### Calculated mean nearest-neighbour distance, density, minimum optical phonon frequency and bulk modulus of crystals of space group P-6m2

The table below gives the mean nearest-neighbour distance, density, minimum optical phonon frequency and bulk modulus of 13 crystals of space group P-6m2, as calculated with PBEsol in VASP.

| crystal | mean nearest-neighbour distance (Å) | density (g/cm³) | min. optical phonon at Γ (cm⁻¹) | bulk modulus (GPa) |
|---|---|---|---|---|
| HfTaAlC | 2.38 | 10.992 | 60 | 177.5 |
| CuAgBi2O4 | 2.03 | 7.694 | 18 | 103.3 |
| ZrVC2 | 2.12 | 5.412 | 271 | 204.6 |
| Na6BiP | 2.95 | 2.933 | 54 | 21.7 |
| Zr2TiNbN4 | 2.19 | 7.279 | 116 | 284.7 |
| CaPbO2 | 2.45 | 7.530 | 92 | 102.1 |
| Al2CuIr | 2.57 | 9.307 | 84 | 161.3 |
| Pt3Ru3W2 | 2.70 | 18.138 | 95 | 335.8 |
| Ta2VN3 | 2.15 | 12.630 | 134 | 353.9 |
| CuRu5 | 2.60 | 11.976 | 78 | 298.0 |
| Nb2AsP | 2.54 | 7.418 | 210 | 187.0 |
| Ni3Ge2 | 2.34 | 8.427 | 95 | 179.9 |
| Mg2Cd3Ag3 | 2.93 | 7.998 | 70 | 77.7 |

In general, a higher minimum optical phonon frequency is accompanied by a higher bulk modulus, though the relation is not strict. An exception is found in Nb2AsP and Pt3Ru3W2. The minimum optical phonon frequency of Nb2AsP is higher (210 cm⁻¹ against 95 cm⁻¹), but its bulk modulus, at 187.0 GPa, is lower than that of Pt3Ru3W2, at 335.8 GPa. The values of bulk modulus lie between 21.7 GPa, found for Na6BiP, and 353.9 GPa, found for Ta2VN3. Some of these crystals exist only on paper, and calculations of this type do not indicate whether all of them can be produced.